This table shows the net spin moment per atom, work function and density of states near the Fermi level of 9 films that contain copper. None of the values is measured: all were calculated in GPAW with PBE.

```
crystal,crystal structure,film,net moment per atom (μB),work function (eV),DOS within 0.2 eV of the Fermi level (states/eV per atom)
Fe2NiCu(110),P4/mmm,7.1 Å,1.564,4.5,0.815
BaCoCuAs2(100),I-4m2,4.1 Å,0.029,4.3,0.673
CoCu2Ag(110),P4/mmm,3.8 Å,0.439,4.6,0.616
Co2Cu4Ag(100),C2/m,5.3 Å,0.527,4.6,0.735
CuRh2(101),I4/mcm,3.7 Å,0.000,4.8,1.616
Co3Cu2(0001),–,"10 Å, Cu at the surface",0.987,4.9,0.838
MnCu5(001),P2/m,12.7 Å,0.618,4.6,0.450
CoCu(10-10),P-3m1,4.4 Å,0.869,4.7,0.896
Co2Cu(110),I4/mmm,5.4 Å,1.205,4.7,0.923
```

Among the crystals in the table, Co3Cu2(0001) has the largest work function (4.9 eV), and BaCoCuAs2(100) has the smallest work function (4.3 eV). Crystals with a larger work function tend to have a higher density of states near the Fermi level as well. We should not read too much into this tendency. For CoCu2Ag(110) the work function is 4.6 eV and for Fe2NiCu(110) it is 4.5 eV, so CoCu2Ag(110) has the larger work function. Its density of states near the Fermi level, however, is lower, at 0.616 states/eV per atom against 0.815 states/eV per atom.